### Band gaps of crystals with the wurtzite structure

SCAN calculations with GPAW were performed for 6 crystals with the wurtzite structure, and the resulting band gaps are given in the table. All calculations were carried out on structures previously relaxed with r2SCAN. Mean atomic masses were obtained from the formulae rather than from the calculations.

```
crystal	mean atomic mass (u)	band gap (eV)
HgSe	139.8	0.00
GeSn	95.7	0.00
SiSn	73.4	0.40
SiGe	50.4	0.66
SnC	65.4	1.07
ZnO	40.7	1.16
```

A broad inverse correlation between mean atomic mass and band gap is observed, with a higher mean atomic mass mostly going together with a smaller band gap. One counterexample is found in SnC, whose mean atomic mass is higher than that of SiGe (65.4 u against 50.4 u) while its band gap is larger (1.07 eV against 0.66 eV).